The table below lists the band gaps of 9 crystals that contain lanthanum, as calculated with LAK in VASP. Structural relaxation was carried out earlier with PBEsol, and the relaxed structures served as input for these calculations. Unlike the other columns, the mean atomic mass comes from the formula of each crystal rather than from the calculations.

| crystal | mean atomic mass (u) | band gap (eV) |
|---|---|---|
| La2YAl3O9 (Cmmm) | 39.4 | 3.939 |
| LaNbO4 (P-4m2) | 49.3 | 1.897 |
| LaAl2BiO6 (I-42m) | 49.8 | 3.317 |
| LaGaO3 (I4/mcm) | 51.3 | 4.117 |
| Ba2LaVO6 (I4/m) | 56.1 | 2.047 |
| LaCo5 (P6/mmm) | 72.3 | 0.000 |
| La2MgGe2 (P4/mbm) | 89.5 | 0.000 |
| LaRh5 (P6/mmm) | 108.9 | 0.000 |
| LaIr2Si2 (I4/mmm) | 115.9 | 0.000 |

Across the table, crystals with a higher mean atomic mass mostly have a smaller band gap, although the link is not strict. A counterexample appears with LaGaO3 and LaNbO4: with 51.3 u against 49.3 u, LaGaO3 has the higher mean atomic mass, and still its band gap is larger, at 4.117 eV compared with 1.897 eV.